Crystals that contain silicon: minimum direct gaps

Here we look at 10 crystals that contain silicon. Their minimum direct gaps were calculated in VASP 6.6.1 with r2SCAN0, and the table below shows the results. Before these calculations, all structures were relaxed with a different method, r2SCAN. Unlike the other columns, the mean atomic mass was not calculated but simply follows from the formula of each crystal.

| crystal | mean atomic mass (u) | minimum direct gap (eV) |
|---|---|---|
| Si5Sn3 (Pmm2) | 62.1 | 1.1 |
| Si4Ge5Sn (Imm2) | 59.4 | 1.6 |
| Si7C (I-42m) | 26.1 | 1.7 |
| Si11Ge5 (Pm) | 42.0 | 1.7 |
| Si5Ge3 (Pmm2) | 44.8 | 1.9 |
| ZrSiC2 (P3m1) | 35.8 | 2.8 |
| HfSiC2 (P3m1) | 57.6 | 3.0 |
| SiC (wurtzite) | 20.0 | 6.1 |
| SiGeO4 (I4_1md) | 27.5 | 6.6 |
| Sc2Si2O7 (Fd-3m) | 23.5 | 6.9 |

As for the minimum direct gap, the two ends of the range are marked by Sc2Si2O7 with 6.9 eV and by Si5Sn3 with 1.1 eV. On the whole, the mean atomic mass falls as the minimum direct gap rises: where the minimum direct gap is larger, the mean atomic mass is usually lower. Contrary to this tendency, HfSiC2 has a larger minimum direct gap than Si7C (3.0 eV against 1.7 eV), while its mean atomic mass is higher (57.6 u against 26.1 u).